This table collects calculated Debye temperature and Poisson's ratio for 8 crystals of space group C2/m that contain nitrogen. The calculations used SevenNet-0 and were carried out in SevenNet. The column for mean atomic mass is derived from the formula of each crystal and involves no calculation.

```
crystal,elastic Debye temperature (K),mean atomic mass (u),Poisson's ratio
Hf4CN3,416,96.0,0.3128
Zr2HfN3,476,67.2,0.3363
Zr4Hf2C3N3,540,66.7,0.2771
TaNb3C2N2,491,64.0,0.3378
Zr4CN3,575,52.4,0.2970
Mg2TaN3,513,45.3,0.3036
YSc2InN4,556,43.7,0.2797
Ti4CN3,841,30.7,0.2676
```

There is an inverse tendency: where the Debye temperature is higher, the Poisson's ratio is usually lower. The tendency does not hold for TaNb3C2N2 and Hf4CN3. Although TaNb3C2N2 has a higher Debye temperature (491 K against 416 K), its Poisson's ratio is higher (0.3378 against 0.3128). Of the crystals in the table, TaNb3C2N2 has the highest Poisson's ratio, at 0.3378, and Ti4CN3 has the lowest Poisson's ratio, at 0.2676.